### Crystals of space group P4/mmm: band gap and effective electron mass

11 crystals of space group P4/mmm were calculated with r2SCAN in VASP 6.6.1. The table gives their band gap and effective electron mass. The calculations used structures previously relaxed with LDA. Unlike the other columns, mean atomic mass follows directly from the formula.

```
crystal	mean atomic mass (u)	band gap (eV)	electron mass (mₑ)
Mg2ZrSnO6	35.5	1.68	0.31
Ca2ZrSnO6	38.6	4.55	0.38
MoTeO6	39.9	0.79	0.24
ZrGe2SnO6	45.1	1.96	0.31
BaSrZr2O6	50.3	3.90	0.49
BaCaSn2O6	51.1	2.51	0.25
LuAl2BiO6	53.4	3.13	0.36
Mg3ZnSe4	56.8	0.83	0.27
Ba2ZrSnO6	58.1	4.19	0.40
BaCaHf2O6	63.0	4.25	0.48
BaSrHf2O6	67.8	4.32	0.47
```

A larger effective electron mass tends to go with a larger band gap in this set. Compare BaSrZr2O6 with Ca2ZrSnO6: effective electron mass 0.49 mₑ and 0.38 mₑ, band gap 3.90 eV and 4.55 eV. Here the larger effective electron mass comes with the smaller band gap. Mg2ZrSnO6 and BaCaSn2O6 also go against the tendency. The effective electron mass of Mg2ZrSnO6 is larger, 0.31 mₑ compared with 0.25 mₑ, while the band gap of Mg2ZrSnO6 is smaller, 1.68 eV compared with 2.51 eV for BaCaSn2O6. Of all entries, BaSrZr2O6 reaches the largest effective electron mass (0.49 mₑ), while MoTeO6 has the smallest (0.24 mₑ). Mean effective electron mass: 0.42 mₑ for the 5 entries that contain barium, 0.31 mₑ for the rest.